# Calculated density, density of states near the Fermi level and mean nearest-neighbour distance of crystals of space group P4/nmm

The following table covers 15 crystals of space group P4/nmm. The density, density of states near the Fermi level and mean nearest-neighbour distance given there were calculated in VASP with PBEsol. The mean atomic mass in the table is not a result of the calculations. It follows directly from the formula.

<table>
<tr><th>crystal</th><th>density (g/cm³)</th><th>DOS within 0.2 eV of the Fermi level (states/eV per atom)</th><th>mean nearest-neighbour distance (Å)</th><th>mean atomic mass (u)</th></tr>
<tr><td>TiS</td><td>4.489</td><td>0.877</td><td>2.4394</td><td>40</td></tr>
<tr><td>ZnGeO2</td><td>4.838</td><td>0.149</td><td>2.0475</td><td>43</td></tr>
<tr><td>ZnCdO2</td><td>6.073</td><td>0.179</td><td>2.1177</td><td>52</td></tr>
<tr><td>TiGa</td><td>6.125</td><td>0.904</td><td>2.8083</td><td>59</td></tr>
<tr><td>Sb2POF</td><td>6.064</td><td>0.152</td><td>2.4318</td><td>62</td></tr>
<tr><td>RuMoN</td><td>10.026</td><td>0.849</td><td>2.0018</td><td>70</td></tr>
<tr><td>LaNiAsO</td><td>7.108</td><td>0.414</td><td>2.3442</td><td>72</td></tr>
<tr><td>TaAlN</td><td>9.463</td><td>0.360</td><td>2.2973</td><td>74</td></tr>
<tr><td>TiGeSb</td><td>7.311</td><td>0.444</td><td>2.7176</td><td>81</td></tr>
<tr><td>NaTlO</td><td>6.726</td><td>0.315</td><td>2.3217</td><td>81</td></tr>
<tr><td>Cu2Sn</td><td>8.813</td><td>0.317</td><td>2.5582</td><td>82</td></tr>
<tr><td>CuSn</td><td>8.222</td><td>0.412</td><td>2.6589</td><td>91</td></tr>
<tr><td>InAgSe2</td><td>7.212</td><td>0.287</td><td>2.7304</td><td>95</td></tr>
<tr><td>CsFeSb</td><td>4.710</td><td>1.182</td><td>2.9188</td><td>104</td></tr>
<tr><td>CsCdSb</td><td>5.746</td><td>0.103</td><td>3.2166</td><td>122</td></tr>
</table>

In the table, CsFeSb has the highest density of states near the Fermi level and CsCdSb the lowest density of states near the Fermi level, with values of 1.182 states/eV per atom and 0.103 states/eV per atom respectively. There is no evident connection between the density of states near the Fermi level and the mean nearest-neighbour distance among these crystals. Taking separately the 3 crystals that contain titanium, I find a mean density of states near the Fermi level of 0.742 states/eV per atom, compared with 0.393 states/eV per atom for the other crystals.